**Distance to the site's neighbours and change in volume per atom across point defects in crystals that contain phosphorus**

Listed are 15 point defects in crystals that contain phosphorus with their distance to the site's neighbours and change in volume per atom, as calculated with PET-MAD-S 1.6 in UPET.

```
crystal,crystal structure,defect,mean distance to neighbours (Å),change in volume (%)
Ni3P,I-4,"O-doped, cell of 32 atoms",2.357,-0.707
Zn3Cu3P4,P-43m,12.5% S,2.447,0.647
Ga2InP3,Cm,8.33% Zn,2.373,-0.098
AlIn2AsP2,P3m1,"C-doped, cell of 24 atoms",2.164,-3.670
Al3B4PN6,Imm2,8.33% C,1.645,1.627
GaP,wurtzite,25% Cd,2.528,5.138
In5As2P3,R3m,"Ge-doped, cell of 30 atoms",2.573,0.188
In2Pd3PCl,R3m,"N-doped, cell of 28 atoms",2.009,-1.385
W3Mo2P3C2,P3m1,25% Ta,2.417,0.940
Al3GaP2N2,P3m1,"Zn-doped, cell of 32 atoms",2.117,-0.370
AlGa7As5P3,Pm,7.14% Si,2.397,-0.406
Al2Ga2Sb3P,Pm,8.33% Sn,2.618,0.044
In2SbP,R3m,"Cd-doped, cell of 28 atoms",2.683,-0.571
AlGaPN,Pmm2,12.5% Si,2.396,4.602
Zn2PN3,Cmc2_1,8.33% Sb,1.956,1.981
```

In this set, the distance to the site's neighbours does not follow the change in volume per atom in any clear way. Of the crystals listed, Cd-doped In2SbP has the largest distance to the site's neighbours (2.683 Å) and Al3B4PN6 with 8.33% C the smallest distance to the site's neighbours (1.645 Å).